**Calculated mean nearest-neighbour distance, minimum direct gap and minimum optical phonon frequency of crystals that contain magnesium**

The table lists the mean nearest-neighbour distance, minimum direct gap and minimum optical phonon frequency of 9 crystals that contain magnesium, calculated with PBE+D3 in VASP.

```
crystal          mean nearest-neighbour distance (Å)  minimum direct gap (eV)  min. optical phonon at Γ (cm⁻¹)
MgHgTeSe (Pmm2)                                 2.66                    0.482                             22.9
MgTe (wurtzite)                                 2.78                    2.536                             36.6
Mg3ZnSe4 (Cmmm)                                 2.69                    0.667                             45.6
Mg3ZnS4 (Cmmm)                                  2.57                    1.453                             88.5
Mg3As2 (P-3m1)                                  2.66                    1.061                            109.4
MgGeN2 (P3m1)                                   1.88                    0.181                            153.0
Mg3ZnO4 (Cmmm)                                  2.10                    3.389                            154.5
Mg3P2 (P-3m1)                                   2.57                    1.950                            158.5
MgF2 (fluorite)                                 2.15                    6.942                            244.4
```

The minimum optical phonon frequency ranges from 22.9 cm⁻¹ for MgHgTeSe to 244.4 cm⁻¹ for MgF2. On the whole, the crystals whose mean nearest-neighbour distance is larger are those whose minimum optical phonon frequency is lower. One counterexample is Mg3P2, whose mean nearest-neighbour distance of 2.57 Å is larger than that of MgGeN2 (1.88 Å), although its minimum optical phonon frequency, 158.5 cm⁻¹, is higher than the 153.0 cm⁻¹ of MgGeN2.